Computed electron affinity, surface energy, ionisation energy and minimum direct gap for a set of films that contain copper

Using PBEsol calculations run in Quantum ESPRESSO, the electron affinity, surface energy, ionisation energy and minimum direct gap were determined for 8 films that contain copper. The results are shown below.

```
crystal          crystal structure    film  electron affinity (eV)  surface energy (J/m²)  ionisation energy (eV)  minimum direct gap (eV)
InCu3O2(0001)                 R-3m  13.1 Å                   4.069                  0.098                    4.30                     0.23
CuI(10-10)                wurtzite   7.3 Å                   3.077                  0.157                    4.65                     1.58
RbKCu2O4(010)                 Amm2   7.0 Å                   3.618                  0.251                    3.78                     0.58
GaCuS2(11-20)                 P3m1   7.5 Å                   4.204                  0.315                    5.24                     1.03
TiCu4S4(001)                 I-42m   5.2 Å                   4.283                  0.471                    4.96                     1.12
ZrCu2WO6(11-20)                R-3  10.4 Å                   4.715                  0.877                    5.67                     0.99
InCd2CuS4(100)               I-42m   8.5 Å                   4.017                  0.936                    4.94                     1.22
AlIn2Cu3O6(100)               C2/m   7.0 Å                   5.468                  1.786                    5.64                     0.19
```

The surface energy and the ionisation energy broadly rise together. Where the surface energy is higher, the ionisation energy is usually higher too. Comparing InCd2CuS4(100) with GaCuS2(11-20) shows a departure from the tendency: InCd2CuS4(100) has the higher surface energy (0.936 J/m² versus 0.315 J/m²) but the lower ionisation energy (4.94 eV versus 5.24 eV).